Minimum direct gaps of crystals of space group P3m1

For this table we took 10 crystals of space group P3m1 and ran BLYP calculations in Quantum ESPRESSO 7.5 to get their minimum direct gaps. The geometries came from an earlier relaxation with PBEsol. The mean atomic mass was simply worked out from each formula and was not part of the calculated results. These calculations could not show whether every one of these crystals can actually be made. Some exist only on paper.

| crystal | minimum direct gap (eV) | mean atomic mass (u) |
|---|---|---|
| Zn4TeSeS2 | 0.3 | 66.5 |
| ZnCdTe2 | 0.7 | 108.2 |
| GaAlAs2 | 0.8 | 61.6 |
| Pb4TeSeS2 | 1.1 | 137.4 |
| Al2Ga3InN6 | 1.2 | 38.5 |
| Al2GaInN4 | 1.4 | 36.8 |
| Y3Al2InN6 | 1.5 | 43.3 |
| Mg4TeSeS2 | 1.6 | 46.0 |
| Sc3Al2InN6 | 2.2 | 32.3 |
| GaAlN2 | 2.8 | 31.2 |

- For minimum direct gap, the range ran from 0.3 eV for Zn4TeSeS2 up to 2.8 eV for GaAlN2.
- When we lined up mean atomic mass against minimum direct gap, the crystals with a higher mean atomic mass mostly had a smaller minimum direct gap, though not in every case.
- An exception we marked was Pb4TeSeS2. Its mean atomic mass of 137.4 u was higher than the 66.5 u of Zn4TeSeS2, but its minimum direct gap of 1.1 eV came out larger than the 0.3 eV of Zn4TeSeS2.
- Among the 5 crystals that contain nitrogen, the average minimum direct gap was 1.8 eV, against 0.9 eV among all the others.